The following table reports the Poisson's ratio, longitudinal speed of sound, Debye temperature and shear modulus of 8 crystals of space group I4/mmm that contain gold. All values were computed at the EAM level with LAMMPS.

```
crystal  Poisson's ratio  longitudinal speed of sound (km/s)  elastic Debye temperature (K)  shear modulus (GPa)
Au8Pt               0.42                                 3.2                            158                27.75
TiAu8               0.42                                 3.3                            161                26.22
Ag5Au4              0.38                                 3.4                            196                32.65
Au3Pt5              0.35                                 3.2                            203                46.66
Cu2AgAu             0.39                                 3.7                            212                28.97
Au3Pd5              0.40                                 3.9                            218                39.17
Cu3Au5              0.40                                 4.0                            224                43.91
Ta8Au               0.35                                 3.9                            243                60.97
```

The Debye temperature tends to be higher where the longitudinal speed of sound is higher, although the trend is not strict. An exception is TiAu8: its longitudinal speed of sound (3.3 km/s) is higher than that of Au3Pt5 (3.2 km/s), yet its Debye temperature (161 K) is lower than that of Au3Pt5 (203 K). The Debye temperature ranges from 158 K for Au8Pt to 243 K for Ta8Au.